Density of states near the Fermi level and Fermi velocity for crystals of space group P4mm

Calculated values of density of states near the Fermi level and Fermi velocity for 8 crystals of space group P4mm follow. Method: LDA. Program: FLEUR MaX-R8.1. Structures had been relaxed with PBEsol before these calculations. The mean atomic mass is taken from the formula, not from any calculation.

| crystal | mean atomic mass (u) | DOS within 0.2 eV of the Fermi level (states/eV per atom) | mean Fermi velocity (×10⁵ m/s) |
|---|---|---|---|
| ZnAlGe | 55.00 | 0.4 | 11.2 |
| LiZnAl | 33.10 | 0.4 | 9.1 |
| IrRuSiGe | 98.50 | 0.5 | 5.0 |
| CuPtIrRu | 137.98 | 0.7 | 4.9 |
| TaAlCoNi | 81.39 | 0.6 | 3.6 |
| TiAlRhIr | 92.49 | 0.8 | 3.1 |
| TiAlCoRh | 59.17 | 0.6 | 2.7 |
| CrFeNiCu | 57.52 | 1.0 | 2.5 |

Of the crystals, 5 contain aluminium. Their mean density of states near the Fermi level is 0.6 states/eV per atom, against 0.7 states/eV per atom for the rest. The Fermi velocity mostly falls as the density of states near the Fermi level rises, being lower in crystals whose density of states near the Fermi level is higher. CuPtIrRu and TiAlCoRh run against the tendency. CuPtIrRu has the higher density of states near the Fermi level, 0.7 states/eV per atom against 0.6 states/eV per atom, yet the higher Fermi velocity, 4.9 ×10⁵ m/s against 2.7 ×10⁵ m/s.